### Results for crystals of space group Cmm2: volume per atom, formation energy and density

In the table below are the volume per atom, formation energy and density of 6 crystals of space group Cmm2. These values were not taken from elsewhere but calculated by us with rev-vdW-DF2 in VASP 6.6.1. The column for mean atomic mass is derived from the formulas alone and required no calculation.

| crystal | volume per atom (Å³) | formation energy (eV/atom) | density (g/cm³) | mean atomic mass (u) |
|---|---|---|---|---|
| CdSn5O6 | 17.35 | -1.361 | 6.40 | 66.83 |
| AlBN2 | 11.73 | -0.910 | 2.33 | 16.45 |
| InB7N8 | 9.77 | -0.816 | 3.21 | 18.91 |
| CdSn5S6 | 24.93 | -0.435 | 4.99 | 74.86 |
| CdSn5Se6 | 27.50 | -0.333 | 5.94 | 98.32 |
| Al2Ga2Sb3P | 27.13 | -0.193 | 4.51 | 73.71 |

Among these crystals, Al2Ga2Sb3P has the highest formation energy, at -0.193 eV/atom, while CdSn5O6 has the lowest, at -1.361 eV/atom. The table suggests that a higher formation energy goes, more often than not, with a larger volume per atom. This tendency does not hold everywhere. InB7N8 has a higher formation energy than CdSn5O6 (-0.816 eV/atom against -1.361 eV/atom), yet its volume per atom of 9.77 Å³ is smaller than the 17.35 Å³ of CdSn5O6.